Computed band gap and Young's modulus of crystals that contain oxygen

r2SCAN+D4 calculations in VASP gave the band gap and Young's modulus listed here for 6 crystals that contain oxygen. The mean atomic mass came from the formula, not from the calculations.

| crystal | structure | mean atomic mass (u) | band gap (eV) | Young's modulus (GPa) |
|---|---|---|---|---|
| BeO | zinc blende | 12.51 | 7.8 | 400.3 |
| MgO | zinc blende | 20.15 | 4.4 | 137.8 |
| CdH2O2 | P-3m1 | 29.28 | 2.2 | 68.8 |
| GaInCu2O4 | P2/m | 46.95 | 0.9 | 134.0 |
| Cu2O | Pn-3m | 47.70 | 0.8 | 19.2 |
| GaInAg2O4 | P2/m | 58.03 | 0.8 | 106.2 |

On the whole, a larger band gap went with a higher Young's modulus in this table. CdH2O2 and GaInCu2O4 did not fit the tendency. CdH2O2 had the larger band gap, 2.2 eV against 0.9 eV, and still the lower Young's modulus, 68.8 GPa against 134.0 GPa. The Young's modulus ranged from 19.2 GPa for Cu2O to 400.3 GPa for BeO.